### Summary: density of states near the Fermi level, surface energy and mean nearest-neighbour distance of films with (001) faces

I calculated the density of states near the Fermi level, surface energy and mean nearest-neighbour distance of 18 films with (001) faces with PBE, using GPAW, and the values are collected below.

| crystal | crystal structure | film | DOS within 0.2 eV of the Fermi level (states/eV per atom) | surface energy (J/m²) | mean nearest-neighbour distance (Å) |
|---|---|---|---|---|---|
| NbV2Si6(001) | C222 | 19.4 Å | 0.610 | 2.178 | 2.5069 |
| BaZn2(001) | Imma | 4.1 Å | 1.046 | 0.539 | 2.8572 |
| Mg(001) | fcc | 20.3 Å | 0.506 | 0.708 | 3.1810 |
| LaC2(001) | I4/mmm | 13.1 Å | 0.347 | 0.785 | 1.7185 |
| MgZn(001) | C2/m | 9.2 Å | 0.422 | 0.737 | 2.7583 |
| TaB(001) | rock salt | 4.6 Å | 0.274 | 2.355 | 2.3142 |
| Zr2TiN3(001) | I4/mmm | 20.3 Å | 0.363 | 1.108 | 2.1789 |
| VO2(001) | rutile | 4.3 Å | 0.360 | 1.430 | 1.8171 |
| Ta(001) | bcc | 8.3 Å | 0.841 | 2.496 | 2.7837 |
| TiSiGe(001) | P2/c | 9.1 Å | 0.587 | 1.598 | 2.5475 |
| HfTi4N5(001) | Immm | 22.9 Å | 0.450 | 2.587 | 2.1019 |
| CoB(001) | Pnma | 5.9 Å | 0.896 | 3.038 | 1.8890 |
| In(001) | fcc | 9.6 Å | 0.469 | 0.328 | 3.3674 |
| Au(001) | fcc | 14.6 Å | 0.263 | 0.861 | 2.9431 |
| SrSi(001) | Cmcm | 6.1 Å | 1.081 | 0.707 | 2.8201 |
| Ti5Te4(001) | I4/m | 7.4 Å | 1.418 | 1.089 | 2.7319 |
| ScP(001) | rock salt | 8.0 Å | 0.110 | 0.755 | 2.6120 |
| Ni2Ge(001) | Pnma | 10.9 Å | 0.540 | 1.543 | 2.3934 |

The density of states near the Fermi level ranges from 0.110 states/eV per atom for ScP(001) to 1.418 states/eV per atom for Ti5Te4(001). In this table I see no clear relation between the density of states near the Fermi level and the mean nearest-neighbour distance.